# Table of net spin moments per atom for crystals that contain sulfur

The following 16 crystals that contain sulfur were calculated with AM05 in VASP, and the table gives their net spin moments per atom. All calculations used geometries relaxed beforehand with PBEsol. The mean atomic mass is not a calculated quantity. It follows directly from the chemical formula.

```
crystal	structure	net moment per atom (μB)	mean atomic mass (u)
TiNb2VS8	Cm	0.05	45
CaMnSeS	Cm	0.00	52
Mn4Co4CS	P4/mmm	1.42	50
Ta3FeS6	P6_322	0.04	79
LiCrS2	C2/m	0.00	31
ScMn3S4	R-3m	0.00	42
Ba2MnSiS6	P-3m1	0.30	55
Ba2VSiS6	P-3m1	0.10	55
Mn2S3	R-3c	0.00	41
MnIn2AgSe2S2	Fmm2	0.53	77
VCuSeS	Pmm2	0.50	56
Fe2Cu2Te3S	C2	0.60	82
Ba2SrRuS6	R-3	0.26	66
Mn4TeSeS2	P-6m2	1.91	61
Cr2S3	R-3	0.00	40
Co3Ge2S2	R-3m	0.02	55
```

The mean net spin moment per atom is 0.73 μB over the 4 crystals that contain selenium and 0.23 μB over all other entries. There is a tendency for the mean atomic mass to be higher in crystals whose net spin moment per atom is larger, with some exceptions. A counterexample is Mn4Co4CS against Ta3FeS6: its net spin moment per atom is larger (1.42 μB against 0.04 μB), but its mean atomic mass of 50 u is lower than the 79 u of Ta3FeS6.